### Table: net spin moment per atom and density of states near the Fermi level of films that contain iron

You'll find 11 films that contain iron listed below together with their net spin moment per atom and density of states near the Fermi level, each calculated with HSE06 using the unnamed code. Bear in mind that the structures were relaxed with a different method, PBEsol, before these runs.

```
crystal          crystal structure                     film  net moment per atom (μB)  DOS within 0.2 eV of the Fermi level (states/eV per atom)
FeBi2(101)                  I4/mcm                    8.7 Å                     0.984                                                       0.40
AlGa2Fe4(001)                    –  10 Å, Ga at the surface                     1.455                                                       0.26
AlFe4Si2(001)                    –  10 Å, Si at the surface                     1.546                                                       0.23
Fe2Co3Pt15(111)                  –  11 Å, Fe at the surface                     0.964                                                       0.49
AlIn2Fe4(001)                    –  10 Å, In at the surface                     1.544                                                       0.40
FeSn(10-11)                      –   8 Å, Sn at the surface                     1.347                                                       0.28
Fe2Co3(0001)                     –  10 Å, Fe at the surface                     2.262                                                       0.57
Fe2B(100)                   I4/mcm                   10.0 Å                     1.687                                                       0.24
Fe4Sn3Pb(10-11)                  –   8 Å, Pb at the surface                     1.359                                                       0.29
Fe2Si(11-20)                 P-3m1                    3.9 Å                     1.894                                                       0.30
CrFeCoGe(110)                F-43m                    4.0 Å                     2.238                                                       0.31
```

There is no obvious link between the density of states near the Fermi level and the net spin moment per atom here. If you take the 3 crystals that contain cobalt, their mean density of states near the Fermi level comes to 0.46 states/eV per atom, against 0.30 states/eV per atom for the remainder. The density of states near the Fermi level ranges from 0.23 states/eV per atom for AlFe4Si2(001) up to 0.57 states/eV per atom for Fe2Co3(0001).